A table of computed distance to the site's neighbours and substitution energy for point defects in crystals that contain lutetium

Computed values of the distance to the site's neighbours and substitution energy are given for 7 point defects in crystals that contain lutetium. We used SevenNet-l3i5 within SevenNet.

\begin{tabular}{lrrrr}
\hline
crystal & crystal structure & defect & mean distance to neighbours (Å) & substitution energy (eV) \\
\hline
KLuS2 & C2/m & Cl-doped, −1.5\% biaxial strain in the (10-10) plane, cell of 36 atoms & 2.86 & -0.30 \\
Lu2Al8Co & P4/mmm & La-doped, cell of 33 atoms & 3.05 & 0.48 \\
LuVS4 & I4\_1/amd & Mo-doped, cell of 36 atoms & 2.19 & 0.74 \\
Lu2MgS4 & spinel & Cd-doped, cell of 28 atoms & 2.56 & 1.50 \\
LuAl2GaO6 & R3 & Cd-doped, cell of 40 atoms & 2.30 & 2.89 \\
LuYO3 & P3m1 & Ca-doped, cell of 30 atoms & 2.30 & 3.57 \\
LuGaIn2O6 & R3 & N-doped, cell of 40 atoms & 2.17 & 4.45 \\
\hline
\end{tabular}

Crystals with a higher substitution energy tend to have a smaller distance to the site's neighbours. The trend is not strict. Cd-doped LuAl2GaO6 and Mo-doped LuVS4 form an exception. Cd-doped LuAl2GaO6 leads in substitution energy, with 2.89 eV against 0.74 eV. Its distance to the site's neighbours is larger nonetheless, with 2.30 Å against 2.19 Å.

For the 3 crystals that contain oxygen, the substitution energy averages 3.64 eV. For the others, it averages 0.60 eV. Among these crystals, the substitution energy is highest for N-doped LuGaIn2O6 (4.45 eV). It is lowest for Cl-doped KLuS2 (-0.30 eV).

Each defect is neutral. Its energy is computed for atoms exchanged with the pure elements.